The surface energy, density of states near the Fermi level and mean nearest-neighbour distance of 15 films with (110) faces appear in the table that follows. They come from calculations with PBE, carried out in Quantum ESPRESSO.

| crystal | crystal structure | film | surface energy (J/m²) | DOS within 0.2 eV of the Fermi level (states/eV per atom) | mean nearest-neighbour distance (Å) |
|---|---|---|---|---|---|
| ScRu(110) | CsCl type | 18.2 Å | 1.9 | 1.0 | 2.7462 |
| Li2CuGe(110) | F-43m | 8.5 Å | 0.9 | 0.4 | 2.4823 |
| HfTi2N3(110) | I4/mmm | 4.4 Å | 1.4 | 0.5 | 2.0897 |
| InSn(110) | P4/mmm | 11.7 Å | 0.4 | 0.5 | 3.1682 |
| Pd(110) | fcc | 8.4 Å | 1.7 | 2.4 | 2.7203 |
| In(110) | bcc | 21.5 Å | 0.3 | 0.5 | 3.2645 |
| ZrMnInAu(110) | P4mm | 9.8 Å | 0.9 | 0.8 | 2.7647 |
| AlPt(110) | CsCl type | 10.9 Å | 1.0 | 0.4 | 2.6063 |
| TiCu(110) | P4/nmm | 4.4 Å | 1.8 | 1.1 | 2.5059 |
| SrSi2(110) | I4_1/amd | 7.9 Å | 0.7 | 0.5 | 2.6113 |
| CrAu4(110) | I4/m | 4.6 Å | 1.0 | 0.5 | 2.7587 |
| Ta2CoMo(110) | Heusler | 6.7 Å | 2.6 | 1.0 | 2.6515 |
| Pt4Ru(110) | I4/mmm | 3.9 Å | 2.0 | 1.5 | 2.6301 |
| Nb2SiC(110) | P4/mmm | 4.8 Å | 0.4 | 0.5 | 2.2441 |
| TiMo4(110) | I4/m | 10.0 Å | 3.1 | 1.0 | 2.6098 |

The density of states near the Fermi level and the surface energy broadly rise together: the crystals with a higher density of states near the Fermi level are, for the most part, those with a higher surface energy. Compare InSn(110) with AlPt(110). The density of states near the Fermi level of InSn(110) is higher (0.5 states/eV per atom against 0.4 states/eV per atom), while its surface energy is lower (0.4 J/m² against 1.0 J/m²). No crystal in the table exceeds the surface energy of TiMo4(110), which is 3.1 J/m², and none falls below that of In(110), which is 0.3 J/m².